Maximum zone-centre phonon frequency without LO shift, minimum optical phonon frequency and bulk modulus: results for crystals of three elements

This table holds maximum zone-centre phonon frequency without LO shift, minimum optical phonon frequency and bulk modulus for 16 crystals of three elements. The calculations used optB88-vdW as implemented in CP2K 2026.2.

| crystal | structure | max. phonon at Γ, no LO shift (cm⁻¹) | min. optical phonon at Γ (cm⁻¹) | bulk modulus (GPa) |
|---|---|---|---|---|
| La2AlSi | Amm2 | 312.34 | 70.73 | 56 |
| HfSiGe | Fdd2 | 317.20 | 103.27 | 116 |
| Al3As2P | I-4m2 | 422.72 | 95.86 | 72 |
| ReSeS | R3m | 351.76 | 159.56 | 42 |
| ReTeS | P6_3mc | 366.63 | 25.54 | 48 |
| Al2SbAs | R3m | 345.88 | 62.11 | 56 |
| CsLaTe2 | R-3m | 141.08 | 54.73 | 28 |
| WMo3S8 | Imm2 | 451.14 | 27.20 | 58 |
| Si7Ge4Sn3 | Cm | 452.90 | 51.37 | 61 |
| As2Te2Se | R-3m | 211.45 | 51.15 | 35 |
| TaSnS4 | P2/m | 341.30 | −60.54 | 38 |
| GeTeSe | P3m1 | 163.03 | 100.60 | 52 |
| MoTeSe | P6_3mc | 304.81 | 20.36 | 43 |
| LiTaSe2 | P6_3/mmc | 411.96 | 40.22 | 73 |
| B2PN | P-6m2 | 1331.49 | −225.21 | 90 |
| La2I3Cl3 | Amm2 | 212.62 | 54.04 | 27 |

The highest bulk modulus is found for HfSiGe (116 GPa), the lowest bulk modulus for La2I3Cl3 (27 GPa). In most cases, the crystal with the higher bulk modulus also has the higher maximum zone-centre phonon frequency without LO shift. The trend fails for HfSiGe and WMo3S8. HfSiGe has the higher bulk modulus of the two, 116 GPa against 58 GPa. Still, its maximum zone-centre phonon frequency without LO shift is lower, at 317.20 cm⁻¹ against 451.14 cm⁻¹. For the 3 crystals that contain silicon, the bulk modulus averages 78 GPa. The remaining crystals average 51 GPa. In the table, a negative frequency stands for an imaginary one. An imaginary frequency means that the structure is not stable in this form.